This table holds calculated formation energy and maximum atomic spin moment for 16 crystals that contain iron. I ran the calculations in VASP at the PBE level. Unlike the other columns, the mean atomic mass comes from the formula, not from the calculations.

```json
[
  {"crystal": "Lu4Ga6In6Fe (Im-3m)", "formation energy (eV/atom)": -0.33, "mean atomic mass (u)": 110, "max. spin moment of an atom (μB)": 1.5},
  {"crystal": "Fe2Au2Rh3P (Pbam)", "formation energy (eV/atom)": -0.03, "mean atomic mass (u)": 106, "max. spin moment of an atom (μB)": 2.8},
  {"crystal": "Fe3Co2Pt (Imma)", "formation energy (eV/atom)": -0.06, "mean atomic mass (u)": 80, "max. spin moment of an atom (μB)": 2.8},
  {"crystal": "Nb4Fe5Co3 (P6_3/mmc)", "formation energy (eV/atom)": -0.15, "mean atomic mass (u)": 69, "max. spin moment of an atom (μB)": 1.5},
  {"crystal": "Fe3Ni2Pd4Si3 (P-3m1)", "formation energy (eV/atom)": -0.26, "mean atomic mass (u)": 66, "max. spin moment of an atom (μB)": 2.8},
  {"crystal": "VFe2As3 (Pm)", "formation energy (eV/atom)": -0.28, "mean atomic mass (u)": 65, "max. spin moment of an atom (μB)": 1.7},
  {"crystal": "Mn4FeCo4Ni4Cu3 (I4mm)", "formation energy (eV/atom)": 0.04, "mean atomic mass (u)": 59, "max. spin moment of an atom (μB)": 2.9},
  {"crystal": "LaFe2SiB (Cmcm)", "formation energy (eV/atom)": -0.31, "mean atomic mass (u)": 58, "max. spin moment of an atom (μB)": 1.3},
  {"crystal": "Fe7Co5Ni2 (Cmmm)", "formation energy (eV/atom)": -0.02, "mean atomic mass (u)": 57, "max. spin moment of an atom (μB)": 2.8},
  {"crystal": "Y9Fe10Si10 (Immm)", "formation energy (eV/atom)": -0.60, "mean atomic mass (u)": 57, "max. spin moment of an atom (μB)": 2.1},
  {"crystal": "CaAl6In3Fe2 (P6/mmm)", "formation energy (eV/atom)": -0.01, "mean atomic mass (u)": 55, "max. spin moment of an atom (μB)": 0.0},
  {"crystal": "Fe3Co2NiB2 (P2_1)", "formation energy (eV/atom)": -0.21, "mean atomic mass (u)": 46, "max. spin moment of an atom (μB)": 2.4},
  {"crystal": "Mg3GaFe2 (Fd-3m)", "formation energy (eV/atom)": -0.05, "mean atomic mass (u)": 42, "max. spin moment of an atom (μB)": 2.3},
  {"crystal": "V2FeC2 (Pnnm)", "formation energy (eV/atom)": -0.11, "mean atomic mass (u)": 36, "max. spin moment of an atom (μB)": 1.0},
  {"crystal": "GaFeO3 (R-3)", "formation energy (eV/atom)": -1.47, "mean atomic mass (u)": 35, "max. spin moment of an atom (μB)": 3.9},
  {"crystal": "Al13Fe4Si4 (F-43m)", "formation energy (eV/atom)": -0.22, "mean atomic mass (u)": 33, "max. spin moment of an atom (μB)": 0.0}
]
```

The mean atomic mass and the maximum atomic spin moment do not appear to be related in any clear way here. Averaged over the 4 crystals that contain nickel, the maximum atomic spin moment is 2.7 μB. For the rest it is 1.7 μB.

Whether all of these crystals can actually be made is not settled by calculations like these, and some exist only on paper.